This table collects 6 crystals of space group P2_1 that contain oxygen. Their volume per atom and Poisson's ratio were calculated with UPET at the PET-OMat-S level.

| crystal | volume per atom (Å³) | Poisson's ratio |
|---|---|---|
| HfNbO4 | 11.5 | 0.3131 |
| WTeO6 | 13.6 | 0.1682 |
| WSeO6 | 13.6 | 0.2456 |
| WMoO6 | 14.2 | 0.1789 |
| CrWO6 | 13.5 | 0.2361 |
| HfMoO4 | 11.5 | 0.3040 |

If you sort by Poisson's ratio, HfNbO4 comes out on top with 0.3131, while WTeO6 sits at the bottom with 0.1682. There is a general trend in the table for the Poisson's ratio to be lower where the volume per atom is larger. An example that goes the other way: the volume per atom of WSeO6 (13.6 Å³) is larger than that of CrWO6 (13.5 Å³), and still WSeO6 has a higher Poisson's ratio, 0.2456 compared with 0.2361. With a volume per atom of 13.6 Å³ for WTeO6 and 13.5 Å³ for CrWO6, the two are almost equal in volume per atom. Their Poisson's ratio values, 0.1682 and 0.2361, are not.